**Results for point defects in crystals that contain nitrogen: outward shift of the neighbours, defect formation energy and maximum shift of a host atom**

Each row gives the calculated outward shift of the neighbours, defect formation energy and maximum shift of a host atom for one of 18 point defects in crystals that contain nitrogen. The calculations used PBE, run in VASP.

```
crystal     crystal structure                                               defect  mean outward shift of neighbours (Å)  defect formation energy (eV)  max. shift of a host atom (Å)
Zr2Hf2CN3                R-3m                  Hf-on-Zr antisite, cell of 32 atoms                                   0.0                        -0.080                          0.029
Zr2HfN3                I4/mmm                  Hf-on-Zr antisite, cell of 30 atoms                                   0.0                         0.003                          0.046
ScAl7N8                    Pm    Sc-on-Al antisite (site 4 of 7), cell of 32 atoms                                   0.1                         0.037                          0.137
Ba3N                 P6_3/mcm                         Ba vacancy, cell of 23 atoms                                   0.3                         0.774                          0.357
SrN2                   I4/mmm                         Sr vacancy, cell of 23 atoms                                   0.1                         0.842                          0.067
VN                   P6_3/mmc            V vacancy (site 2 of 2), cell of 31 atoms                                   0.0                         1.212                          0.093
ScInN2                   P3m1            N vacancy (site 4 of 6), cell of 35 atoms                                   0.1                         3.801                          0.109
SrMg2N2                 P-3m1                         Mg vacancy, cell of 29 atoms                                   0.2                         3.801                          0.255
Sc3AlIn2N6               P3m1            N vacancy (site 4 of 6), cell of 35 atoms                                   0.1                         3.822                          0.201
ZnSiN2                   P3m1  N vacancy (next to 3 Si and 1 Zn), cell of 35 atoms                                   0.0                         4.383                          0.137
TaNbN2                   Pmm2  N vacancy (next to 2 Nb and 4 Ta), cell of 31 atoms                                   0.0                         4.528                          0.015
TaN                   WC type                          N vacancy, cell of 35 atoms                                   0.0                         4.727                          0.010
InAlN2                   P3m1           In vacancy (site 3 of 3), cell of 35 atoms                                   0.1                         5.472                          0.230
AlBN2                   P-4m2                         Al vacancy, cell of 31 atoms                                   0.0                         6.483                          0.202
YScAlN3                  P3m1                         Al vacancy, cell of 23 atoms                                   0.1                         7.368                          0.161
Al5GaIn2N8               P3m1           Al vacancy (site 4 of 5), cell of 47 atoms                                   0.4                         8.119                          0.386
Y2InN3                   Immm                          Y vacancy, cell of 29 atoms                                   0.2                         8.417                          0.223
Sc3In2N5                 R-3m           Sc vacancy (site 1 of 2), cell of 29 atoms                                   0.2                         8.897                          0.176
```

The largest maximum shift of a host atom in the table belongs to the Al vacancy in Al5GaIn2N8 (0.386 Å), the smallest to the N vacancy in TaN (0.010 Å). A larger outward shift of the neighbours generally goes with a larger maximum shift of a host atom. The Sr vacancy in SrN2 and the Al vacancy in AlBN2 depart from this. The Sr vacancy in SrN2 has the larger outward shift of the neighbours (0.1 Å against 0.0 Å), yet its maximum shift of a host atom is smaller (0.067 Å against 0.202 Å).

The defects carry no charge. Atoms removed or added are exchanged with the pure elements.